For 10 point defects in crystals that contain oxygen, the maximum atomic spin moment and maximum gap near the Fermi level were calculated with mBJ, using VASP 6.6.1, and are summarised in the table. All calculations were performed on structures relaxed with PBE.

```
crystal    crystal structure                                             defect  max. spin moment of an atom (μB)  max. gap near the Fermi level (eV)
LuScB2O6                 R-3                         Ca-doped, cell of 40 atoms                             0.091                               5.428
Al3GaO6                   R3                         Hg-doped, cell of 40 atoms                             0.156                               4.309
NbPO5                 P4/nmm                         Ge-doped, cell of 28 atoms                             0.099                               4.045
Li2TaNbO6                 R3                   F interstitial, cell of 41 atoms                             0.181                               3.766
Lu2TaNbO8                 P2  Ta-on-Lu antisite (site 1 of 2), cell of 24 atoms                             0.807                               3.444
ZrO2                    C2/m                                              25% Y                             0.740                               3.158
Li2BiAsO6                 R3                  Bi interstitial, cell of 41 atoms                             0.245                               2.540
LiSn2BiO6                 R3                         Pb-doped, cell of 40 atoms                             0.183                               2.476
GeSn3O8                 Immm                         Ga-doped, cell of 24 atoms                             0.180                               1.954
MgNi2O4               I4_1/a                         Ga-doped, cell of 28 atoms                             1.264                               1.639
```

A larger maximum atomic spin moment mostly goes with a smaller maximum gap near the Fermi level. The tendency does not hold for the Ta-on-Lu antisite in Lu2TaNbO8 compared with Ga-doped GeSn3O8. With maximum atomic spin moment values of 0.807 μB and 0.180 μB, their maximum gaps near the Fermi level are 3.444 eV and 1.954 eV, so the maximum gap near the Fermi level of the Ta-on-Lu antisite in Lu2TaNbO8 is larger. For Ca-doped LuScB2O6, a maximum gap near the Fermi level of 5.428 eV is obtained, the largest in the table. The smallest, 1.639 eV, is obtained for Ga-doped MgNi2O4. For the F interstitial in Li2TaNbO6 (0.181 μB) and Ga-doped GeSn3O8 (0.180 μB), the maximum atomic spin moment is nearly the same, whereas the maximum gap near the Fermi level is 3.766 eV for the former and 1.954 eV for the latter.